# A table of Fermi velocity and density of states near the Fermi level for crystals that contain selenium

Below you will find 8 crystals that contain selenium, together with their Fermi velocity and density of states near the Fermi level. These numbers were calculated using CP2K 2026.2 and PBE. The crystal structures used here had already been relaxed with PBEsol, which is a different method. The mean atomic mass is included for comparison. It follows from the formula rather than from the calculations.

| crystal | structure | mean Fermi velocity (×10⁵ m/s) | DOS within 0.2 eV of the Fermi level (states/eV per atom) | mean atomic mass (u) |
|---|---|---|---|---|
| CdHgSeO | P3m1 | 2.32 | 0.190 | 102 |
| GaInSe2 | P4/mmm | 8.44 | 0.386 | 86 |
| TaPbSe2 | P-6m2 | 5.12 | 0.402 | 137 |
| LuSe | rock salt | 8.95 | 0.453 | 127 |
| SrTaSe2 | P-6m2 | 3.53 | 0.549 | 107 |
| PdSe | rock salt | 9.54 | 0.560 | 93 |
| LiNiSeS | P3m1 | 3.60 | 0.656 | 44 |
| PdSe | zinc blende | 6.33 | 0.886 | 93 |

Of the crystals in the table, PdSe (rock salt) has the highest Fermi velocity, at 9.54 ×10⁵ m/s, and CdHgSeO has the lowest, at 2.32 ×10⁵ m/s. If you compare the density of states near the Fermi level with the Fermi velocity, you will not find any clear pattern here.